**Crystals that contain hafnium and their computed band gaps**

The values of band gaps below were calculated, not measured. They cover 7 crystals that contain hafnium and were obtained with SCAN in GPAW 26.7.0. Before these calculations, the structures had been relaxed with r2SCAN. The mean atomic mass comes directly from the formula, not from the calculations.

```
crystal            structure  band gap (eV)  mean atomic mass (u)
HfSi2                 P6/mmm          0.000                    78
ZrHfTiRuN4              P2/m          0.000                    59
HfSi2                 P6_422          0.000                    78
HfZnCu2Se4             I-42m          1.145                    86
HfTiSn2O6              Fm-3m          2.157                    56
MgHfN2                  P3m1          2.776                    58
HfPbO3      cubic perovskite          2.799                    87
```

A similar mean atomic mass does not mean a similar band gap. HfZnCu2Se4 and HfPbO3 have 86 u and 87 u, but 1.145 eV and 2.799 eV. No clear pattern links the mean atomic mass to the band gap in this set.